Calculated volume per atom and density of crystals of space group I4mm

The table lists the volume per atom and density of 13 crystals of space group I4mm, calculated with MACE-MPA-0+D3(BJ) in MACE 0.3.16.

```
crystal	volume per atom (Å³)	density (g/cm³)
Y2Sc4InN7	12.46	5.4
Sr2CaTi2O7	12.65	4.6
YGaPbO4	12.94	7.9
Sr3HfGeO7	13.61	6.4
ZrHfTi2Pb4O12	13.65	8.4
ZrTiPb2O6	13.73	7.9
Sr3HfTiO7	13.90	6.0
HfSnPb2O6	14.11	9.5
ZrHfPb2O6	14.61	8.9
Y4Cu4SeS3O4	15.12	5.8
MgSn7O8	17.91	5.7
ScBiTeO2	17.92	7.7
Ac4BrCl3O4	20.86	7.7
```

The volume per atom does not follow the density in any clear way here. We compute the density from the mean atomic mass and the volume per atom. The mass in u is divided by the volume in Å³. The quotient, multiplied by 1.6605, is the density in g/cm³. Across the table, the volume per atom spans from 12.46 Å³ for Y2Sc4InN7 up to 20.86 Å³ for Ac4BrCl3O4.